## Band gaps in a set of crystals of space group P4mm

For 10 crystals of space group P4mm, the table gives the band gaps. These values come from calculations with HSE06, carried out in VASP. The crystal structures were relaxed beforehand with r2SCAN. The mean atomic mass in the table is taken from the formula rather than from the calculations.

| crystal | band gap (eV) | mean atomic mass (u) |
|---|---|---|
| TiAlRhRu | 0.000 | 69.7 |
| BaHg2AsP | 0.000 | 128.9 |
| Cu2Ag2TeSe | 0.000 | 91.6 |
| LaScCu2Te2O2 | 1.159 | 74.8 |
| Cs2Ca2SbAs | 2.188 | 90.4 |
| BaCaTi2O6 | 3.247 | 36.9 |
| CaTi2PbO6 | 3.284 | 43.9 |
| TiSnPb2O6 | 3.432 | 67.7 |
| NaTi2BiO6 | 3.794 | 42.4 |
| MgTiO3 | 4.731 | 24.0 |

Compare Cu2Ag2TeSe with Cs2Ca2SbAs. The mean atomic mass is almost equal (91.6 u against 90.4 u), while the band gap is 0.000 eV for the one and 2.188 eV for the other. As a rule, though not a strict one, the crystals with a higher mean atomic mass are those with a smaller band gap. Cs2Ca2SbAs does not fit this tendency: its mean atomic mass is higher than that of TiAlRhRu (90.4 u against 69.7 u), yet its band gap is larger (2.188 eV against 0.000 eV).

It should be said that such calculations cannot tell us whether each of these crystals can actually be made. Some are known only on paper.